**Calculated density and mean nearest-neighbour distance of crystals that contain indium**

Below are 11 crystals that contain indium. Their density and mean nearest-neighbour distance were calculated using PBE+D3 as implemented in CP2K 2026.2.

```
crystal         structure  density (g/cm³)  mean nearest-neighbour distance (Å)
LaIn3          Cu3Au type            7.477                                 3.36
InTe            NiAs type            6.560                                 3.14
InAu            CsCl type           12.479                                 3.00
Cs2LiInBr6          Fm-3m            4.255                                 2.97
AlInBi2               R3m            6.455                                 2.82
In3SbAs2            I-4m2            5.443                                 2.71
In4As3P               R3m            5.228                                 2.63
In2SeS              P-3m1            4.959                                 2.61
GaInSe3          P6_3/mmc            5.515                                 2.61
AlGa2InSb2As2          Pm            5.026                                 2.55
Al3InSb2P2             Pm            4.009                                 2.49
```

Crystals with a higher density tend to have a larger mean nearest-neighbour distance as well. Compare GaInSe3 and Cs2LiInBr6: 5.515 g/cm³ against 4.255 g/cm³ for the density, but 2.61 Å against 2.97 Å for the mean nearest-neighbour distance, so the mean nearest-neighbour distance of GaInSe3 is smaller despite its higher density.